Calculated mean nearest-neighbour distance, density and lattice parameter c of crystals of space group I422

The mean nearest-neighbour distance, density and lattice parameter c of 8 crystals of space group I422 were computed at the LDA level with VASP 6.6.1. The table below gives the results.

```
crystal   mean nearest-neighbour distance (Å)  density (g/cm³)   c (Å)
Al4CoCu                                2.4484            4.711  4.7770
Al4CuPt                                2.5461            6.777  4.9089
Al4CuRh                                2.5209            5.210  4.9509
ZnAl4Pt                                2.5840            6.564  4.9669
Al4CuAg                                2.5833            4.983  4.9928
CoAuPb4                                2.8971           13.499  5.6175
GaIn3Te4                               2.9621            6.717  6.9559
CsKH2F4                                1.5696            3.518  7.1174
```

- The mean nearest-neighbour distance mostly rose with the density across the table.
- An exception appeared between Al4CuPt and ZnAl4Pt. The density was 6.777 g/cm³ for Al4CuPt and 6.564 g/cm³ for ZnAl4Pt, but the mean nearest-neighbour distance was 2.5461 Å and 2.5840 Å, so the mean nearest-neighbour distance of Al4CuPt was smaller.
- GaIn3Te4 had the largest mean nearest-neighbour distance, at 2.9621 Å, and CsKH2F4 the smallest, at 1.5696 Å.